**Calculated density, formation energy and volume per atom of crystals of two elements**

We calculated the density, formation energy and volume per atom of 12 crystals of two elements. The method was PBE, and the runs were done in VASP.

```
crystal               density (g/cm³)  formation energy (eV/atom)  volume per atom (Å³)
FeB4 (Pnnm)                      4.59                       -0.17                 7.176
CdAs (NiAs type)                 6.65                        0.17                23.374
Al7Ag (R-3m)                     3.70                       -0.02                16.632
SrPd5 (P6/mmm)                   8.99                       -0.37                19.075
Ag2B3 (P6_3/mmc)                 6.96                        0.80                11.841
In2Ni (I4/mmm)                   8.13                        0.03                19.626
NaIn (C2/m)                      4.09                       -0.09                27.960
Ag4Sn (Ccce)                     8.68                        0.11                21.060
Ta3In (Fm-3m)                   14.44                        0.23                18.913
FeSi3 (Fm-3m)                    4.70                        0.28                12.386
SnPb3 (P-4m2)                    7.30                        0.21                42.121
Pt2Si (antifluorite)            14.69                       -0.70                15.757
```

- Ag2B3 has the highest formation energy here, 0.80 eV/atom. Pt2Si has the lowest, -0.70 eV/atom.
- For these crystals, the formation energy and the density show no clear link.
- Look at the 3 crystals that contain silver. On average their formation energy is 0.30 eV/atom. For the rest it is -0.05 eV/atom.